# Effective electron mass, mean nearest-neighbour distance and effective hole mass for a set of crystals that contain hafnium

Below are the effective electron mass, mean nearest-neighbour distance and effective hole mass for 6 crystals that contain hafnium, calculated with r2SCAN as implemented in the unnamed plane-wave code.

| crystal | structure | electron mass (mₑ) | mean nearest-neighbour distance (Å) | hole mass (mₑ) |
|---|---|---|---|---|
| Hf2SiGeO8 | I-4m2 | 0.58 | 1.75 | 2.73 |
| La2Hf2O7 | Fd-3m | 2.19 | 2.16 | 0.75 |
| Hf3SnPb2O9 | P-3m1 | 0.29 | 2.20 | 0.52 |
| Ba2Hf2S3O3 | Fmmm | 0.33 | 2.43 | 0.74 |
| Zr4Hf2Ni3Pt3Ge6 | P-4m2 | 0.62 | 2.59 | 0.47 |
| KLaHf2Se6 | P4/mmm | 0.25 | 2.79 | 0.54 |

As a rough rule in this table, the effective hole mass is smaller for crystals whose mean nearest-neighbour distance is larger, although not every pair follows it. This does not hold for Ba2Hf2S3O3 and Hf3SnPb2O9: the mean nearest-neighbour distance of Ba2Hf2S3O3 is larger (2.43 Å compared with 2.20 Å), but its effective hole mass is larger, 0.74 mₑ against 0.52 mₑ. The mean nearest-neighbour distance is largest for KLaHf2Se6, at 2.79 Å, and smallest for Hf2SiGeO8, at 1.75 Å.

As with any calculation of this kind, it remains open whether all of these crystals can be made, and some of them exist only on paper.